This brief records the gap between filled and empty levels and maximum atomic spin moment calculated for 9 nitrogen-doped crystals. All values came from HSE06@PBE calculations run in GPAW. The crystal structures had been relaxed with PBEsol before these calculations.

| crystal | crystal structure | defect | gap between filled and empty levels (eV) | max. spin moment of an atom (μB) |
|---|---|---|---|---|
| Zn2Al3InO8 | Cm | N-doped, cell of 28 atoms | 1.28 | 0.219 |
| MgZn3O4 | Cm | N-doped, −2.4% biaxial strain in the (11-20) plane, cell of 32 atoms | 1.29 | 0.226 |
| Li3AsO4 | Pmn2_1 | N-doped, cell of 32 atoms | 2.58 | 0.286 |
| SnSiO4 | P2_1 | N-doped, cell of 24 atoms | 2.82 | 0.278 |
| Nb2O5 | C2/c | N-doped, cell of 28 atoms | 2.48 | 0.260 |
| HfSi3O8 | C2 | N-doped, cell of 24 atoms | 2.53 | 0.273 |
| SiO2 | rutile | N-doped, cell of 24 atoms | 2.68 | 0.285 |
| ZrSO | P2_13 | N-doped, cell of 24 atoms | 1.35 | 0.231 |
| TaNbO5 | Pmc2_1 | N-doped, cell of 28 atoms | 2.16 | 0.247 |

The maximum atomic spin moment mostly rose with the gap between filled and empty levels across the table. N-doped SnSiO4 and N-doped Li3AsO4 went against this tendency. N-doped SnSiO4 had the larger gap between filled and empty levels (2.82 eV against 2.58 eV), yet its maximum atomic spin moment (0.278 μB) was smaller than that of N-doped Li3AsO4 (0.286 μB). For the 3 entries that contain silicon, the mean maximum atomic spin moment came to 0.279 μB. For the others it came to 0.245 μB. N-doped Li3AsO4 had the largest maximum atomic spin moment, at 0.286 μB, and N-doped Zn2Al3InO8 the smallest, at 0.219 μB.